## Values of mean nearest-neighbour distance and surface energy for a set of films with (11-20) faces that contain sulfur

All values in the table come from PBE calculations in VASP, and they cover the mean nearest-neighbour distance and surface energy of 10 films with (11-20) faces that contain sulfur.

```
crystal	crystal structure	film	mean nearest-neighbour distance (Å)	surface energy (J/m²)
CaBe2CS(11-20)	P3m1	3.4 Å	1.898	0.5
In2CS(11-20)	R3m	3.8 Å	2.234	0.6
MgZn4S5(11-20)	R3m	7.8 Å	2.307	0.4
Zn4CdTe2S3(11-20)	R3m	4.1 Å	2.359	0.2
Zn3TeSeS(11-20)	P3m1	6.1 Å	2.405	0.3
Mg2SeS(11-20)	P3m1	6.2 Å	2.439	0.5
PtTeS(11-20)	P3m1	9.6 Å	2.446	0.8
CdPb3S4(11-20)	R-3m	10.4 Å	2.681	0.3
Pb2SeS(11-20)	P3m1	5.0 Å	2.766	0.2
La2Se2S(11-20)	P-6m2	7.0 Å	2.805	0.5
```

Between the mean nearest-neighbour distance and the surface energy there is no clear connection in these results. On average, the surface energy is 0.3 J/m² for the 3 crystals that contain zinc and 0.5 J/m² for the others.